**A table of mean nearest-neighbour distance, density of states near the Fermi level and maximum zone-centre phonon frequency without LO shift for crystals of two elements**

Below are the mean nearest-neighbour distance, density of states near the Fermi level and maximum zone-centre phonon frequency without LO shift of 14 crystals of two elements. They come from LDA calculations in the unnamed code.

<table>
<tr><th>crystal</th><th>mean nearest-neighbour distance (Å)</th><th>DOS within 0.2 eV of the Fermi level (states/eV per atom)</th><th>max. phonon at Γ, no LO shift (cm⁻¹)</th></tr>
<tr><td>Hf2Zn (I4/mmm)</td><td>2.8378</td><td>0.8</td><td>170.55</td></tr>
<tr><td>TaSe2 (P6_3/mmc)</td><td>2.5674</td><td>0.8</td><td>265.09</td></tr>
<tr><td>TaRe (Cmmm)</td><td>2.7062</td><td>0.5</td><td>211.22</td></tr>
<tr><td>NiPt2 (fluorite)</td><td>2.4365</td><td>1.7</td><td>288.85</td></tr>
<tr><td>ZnAl (P4/mmm)</td><td>2.5849</td><td>0.4</td><td>197.58</td></tr>
<tr><td>TiPd (Pmma)</td><td>2.6792</td><td>1.2</td><td>254.37</td></tr>
<tr><td>Zn2Si (antifluorite)</td><td>2.4893</td><td>0.2</td><td>258.03</td></tr>
<tr><td>Co2W (CdI2 type)</td><td>2.4294</td><td>1.3</td><td>247.92</td></tr>
<tr><td>NiSn (CsCl type)</td><td>2.7032</td><td>0.5</td><td>131.97</td></tr>
<tr><td>MoO2 (rutile)</td><td>1.9424</td><td>0.3</td><td>735.00</td></tr>
<tr><td>ZnGa (P4/mmm)</td><td>2.5178</td><td>0.4</td><td>132.77</td></tr>
<tr><td>TaC (rock salt)</td><td>2.2071</td><td>0.3</td><td>572.27</td></tr>
<tr><td>FePt3 (Cu3Au type)</td><td>2.7055</td><td>1.3</td><td>200.80</td></tr>
<tr><td>GaPt3 (Cu3Au type)</td><td>2.7322</td><td>0.6</td><td>202.84</td></tr>
</table>

MoO2 has the highest maximum zone-centre phonon frequency without LO shift, 735.00 cm⁻¹. NiSn has the lowest maximum zone-centre phonon frequency without LO shift, 131.97 cm⁻¹. Maximum zone-centre phonon frequency without LO shift and mean nearest-neighbour distance mostly run in opposite directions. A higher maximum zone-centre phonon frequency without LO shift usually comes with a smaller mean nearest-neighbour distance. An exception is TaRe. Its maximum zone-centre phonon frequency without LO shift of 211.22 cm⁻¹ is higher than the 132.77 cm⁻¹ of ZnGa. Its mean nearest-neighbour distance of 2.7062 Å is larger than the 2.5178 Å of ZnGa.